**Calculated values of minimum direct gaps for crystals that contain molybdenum**

The table lists the minimum direct gaps of 9 crystals that contain molybdenum, which we calculate with PBE0 in VASP. All structures have already been relaxed with PBE+D3(BJ), and we use them as they are. Unlike the other columns, the mean atomic mass follows directly from the formula.

| crystal | structure | mean atomic mass (u) | minimum direct gap (eV) |
|---|---|---|---|
| WMoSe2S2 | Pm | 83.64 | 2.70 |
| MoSe2 | P6_3/mmc | 84.63 | 2.64 |
| WMoSe2S2 | P3m1 | 83.64 | 2.58 |
| W3MoSe2S6 | P3m1 | 83.15 | 2.38 |
| WMoSe4 | Pmmn | 99.28 | 2.32 |
| WMo3Se8 | Pmm2 | 91.95 | 2.31 |
| W3MoSe8 | Pmm2 | 106.60 | 2.24 |
| Mo4Te5S3 | Pm | 93.17 | 2.12 |
| W3MoTe2Se6 | Pmm2 | 114.71 | 2.12 |

We see minimum direct gap and mean atomic mass move in opposite directions in most rows: a crystal with a larger minimum direct gap usually has a lower mean atomic mass. MoSe2 and W3MoSe2S6 go against this tendency. The minimum direct gap of MoSe2 is larger (2.64 eV against 2.38 eV), yet its mean atomic mass is higher (84.63 u against 83.15 u).